I used UPET with PET-OMat-S to calculate the minimum optical phonon frequency and density of 12 crystals that contain titanium, and the table lists the results.

| crystal | structure | min. optical phonon at Γ (cm⁻¹) | density (g/cm³) |
|---|---|---|---|
| ZrTi4N5 | I4/m | 166 | 5.75 |
| TiWCN | R3m | 156 | 10.49 |
| TiRu2W | P4/mmm | 128 | 12.18 |
| ZrTi4V2N7 | R3m | 91 | 5.89 |
| TiTa2 | P-3m1 | 82 | 12.68 |
| Zr2TiWSi4 | Pmm2 | 71 | 6.57 |
| TiTlCuN2 | P-4m2 | 37 | 6.80 |
| TiCo8Mo3 | P-4m2 | -46 | 9.27 |
| Ti2Cu5AgMo2 | P4mm | -116 | 8.27 |
| TiWO2 | P-6 | -154 | 9.36 |
| HfTi2MoO8 | Cmm2 | -286 | 5.98 |
| TiVO4 | Pnc2 | -413 | 4.35 |

At 166 cm⁻¹, the minimum optical phonon frequency of ZrTi4N5 is the highest in the set. The lowest minimum optical phonon frequency belongs to TiVO4, with -413 cm⁻¹. I find no clear connection between the minimum optical phonon frequency and the density of these crystals. Averaged over the 3 crystals that contain oxygen, the minimum optical phonon frequency is -284 cm⁻¹. For the rest of the table, the mean is 63 cm⁻¹.

In the table below, a negative phonon frequency stands for an imaginary frequency. I take any such value to mean that the structure is not stable in this form.